Computed Young's modulus, Poisson's ratio and Debye temperature for crystals of space group P3m1

Calculations with MACE-MPA-0 in MACE gave the Young's modulus, Poisson's ratio and Debye temperature of 11 crystals of space group P3m1, which are collected in the table below.

| crystal | Young's modulus (GPa) | Poisson's ratio | elastic Debye temperature (K) |
|---|---|---|---|
| NbMoN | 91.7 | 0.440 | 275.48 |
| Ca2CdHgS4 | 20.7 | 0.414 | 154.14 |
| MgHgO2 | 54.5 | 0.392 | 226.75 |
| CdCo7O8 | 109.3 | 0.377 | 393.69 |
| HfRuN | 128.8 | 0.350 | 279.06 |
| Mg6TeSe4S | 43.8 | 0.340 | 253.29 |
| Nb3CrMoN5 | 362.9 | 0.323 | 634.91 |
| Mg4SiSn3N8 | 150.7 | 0.301 | 497.74 |
| Si4GeSn | 90.7 | 0.298 | 361.93 |
| WSiC2 | 215.8 | 0.283 | 462.75 |
| Si11Sn | 109.4 | 0.272 | 471.58 |

No crystal in the table exceeded Nb3CrMoN5 in Young's modulus (362.9 GPa), and none fell below Ca2CdHgS4 (20.7 GPa). Crystals with a higher Young's modulus tended to have a higher Debye temperature as well. One exception was HfRuN, whose Young's modulus of 128.8 GPa was higher than the 109.3 GPa of CdCo7O8, while its Debye temperature, 279.06 K, was lower than that of CdCo7O8, 393.69 K. Splitting the table gave a mean Young's modulus of 183.5 GPa for the 4 crystals that contain nitrogen and of 92.0 GPa for the others.